## Calculated volume per atom, maximum zone-centre phonon frequency without LO shift and bulk modulus of crystals of space group Imm2

We consider 7 crystals of space group Imm2. Their volume per atom, maximum zone-centre phonon frequency without LO shift and bulk modulus were calculated at the PBEsol level with VASP 6.6.1 and are listed in the table.

```
crystal     volume per atom (Å³)  max. phonon at Γ, no LO shift (cm⁻¹)  bulk modulus (GPa)
Zn2HgTe2Se                28.155                                 195.0                  51
GaIn2SbAs2                28.271                                 244.6                  54
Ga2In3AsP4                23.704                                 343.2                  70
Al2BSbAs2                 21.288                                 588.6                  80
Si5Ge                     20.449                                 499.4                  90
AlIn2P2N                  19.558                                 460.3                  91
TaNbBi2                   22.355                                 214.2                 125
```

The bulk modulus and the volume per atom broadly move in opposite directions: a higher bulk modulus usually goes with a smaller volume per atom. An example that departs from the trend is TaNbBi2. Its bulk modulus of 125 GPa lies above the 90 GPa of Si5Ge, yet its volume per atom is larger: 22.355 Å³ against 20.449 Å³. The largest volume per atom in the table belongs to GaIn2SbAs2 (28.271 Å³), and the smallest to AlIn2P2N (19.558 Å³).